The band gaps of crystals of space group Amm2

This table holds calculated band gaps for 7 crystals of space group Amm2. The method was LDA, run in Quantum ESPRESSO 7.5. The geometries were not relaxed in these runs. They had been relaxed with PBE before. The mean atomic mass was worked out from the formula. The calculations did not produce it.

| crystal | mean atomic mass (u) | band gap (eV) |
|---|---|---|
| Ag2Au2TeSe | 136.04 | 0.0 |
| Cu2Au2TeSe | 121.27 | 0.0 |
| Ta3NbO10 | 56.84 | 2.6 |
| Ba2ZrTiO6 | 50.97 | 2.7 |
| Sr2HfTiO6 | 49.76 | 2.8 |
| Sr2ZrTiO6 | 41.03 | 2.3 |
| Ca2ZrTiO6 | 31.52 | 2.9 |

The series Ca2ZrTiO6 2.9 eV, Sr2ZrTiO6 2.3 eV, Ba2ZrTiO6 2.7 eV replaces one element by the next one down its group. The band gap does not follow one direction. Where the band gap is larger, the mean atomic mass is mostly lower. Ba2ZrTiO6 is an exception. Its band gap is larger than that of Sr2ZrTiO6, 2.7 eV against 2.3 eV. Yet its mean atomic mass is higher, 50.97 u against 41.03 u. The mean band gap is 2.7 eV for the 4 crystals that contain titanium. It is 0.9 eV for the remaining ones. Not every crystal here is known to be makeable. Some exist only on paper. Calculations like these cannot settle that.